# Electron affinity, band gap and ionisation energy of films with (11-20) faces

The table lists electron affinity, band gap and ionisation energy for 10 films with (11-20) faces, calculated with r2SCAN in VASP 6.6.1.

| crystal | crystal structure | film | electron affinity (eV) | band gap (eV) | ionisation energy (eV) |
|---|---|---|---|---|---|
| SiGe(11-20) | wurtzite | 3.9 Å, H-capped | 2.358 | 3.3 | 5.69 |
| MgZnTe2(11-20) | P3m1 | 8.8 Å | 3.103 | 2.8 | 5.87 |
| YTlS2(11-20) | R-3m | 5.9 Å | 3.119 | 1.3 | 4.40 |
| Si2GeSn(11-20) | R3m | 8.3 Å, H-capped | 3.275 | 1.4 | 4.71 |
| SnPbTeSe(11-20) | R3m | 4.4 Å | 3.429 | 1.4 | 4.79 |
| SrGeTeO6(11-20) | P312 | 5.1 Å | 3.607 | 2.6 | 6.24 |
| GaIn4As5(11-20) | R3m | 8.5 Å | 3.948 | 1.2 | 5.17 |
| CdHgTeS(11-20) | R3m | 8.9 Å | 4.156 | 1.4 | 5.58 |
| GaInAsN(11-20) | P3m1 | 5.6 Å | 4.615 | 0.7 | 5.34 |
| Al2GaAs2P(11-20) | P3m1 | 5.9 Å | 4.925 | 0.7 | 5.62 |

The electron affinity barely separates MgZnTe2(11-20) from YTlS2(11-20) (3.103 eV, 3.119 eV). The band gap does: 2.8 eV for MgZnTe2(11-20), 1.3 eV for YTlS2(11-20). Where the electron affinity is larger, the band gap is usually smaller. An exception: SrGeTeO6(11-20) has a larger electron affinity than YTlS2(11-20) (3.607 eV against 3.119 eV), while its band gap is larger (2.6 eV against 1.3 eV).